Lattice parameter c and density in a set of crystals of space group C2 that contain oxygen

Below are 9 crystals of space group C2 that contain oxygen. Their lattice parameter c and density come from RPBE calculations carried out in SIESTA 5.4.2.

```
crystal     c (Å)  density (g/cm³)
Ti2GeO6      6.11              2.7
Si6GeSnO16   7.19              2.8
Si2SnO6      5.77              3.4
Mg2C2S3O3    6.00              1.8
Si2GeO6      5.57              3.1
ZrSi2O6      5.90              2.7
TiSi2O6      5.71              2.5
Zr2GeO6      6.41              3.0
Cu4SiCO6     5.89              3.5
```

Knowing the density of a crystal in this table says little about its lattice parameter c. The highest density belongs to Cu4SiCO6, at 3.5 g/cm³. The lowest belongs to Mg2C2S3O3, at 1.8 g/cm³.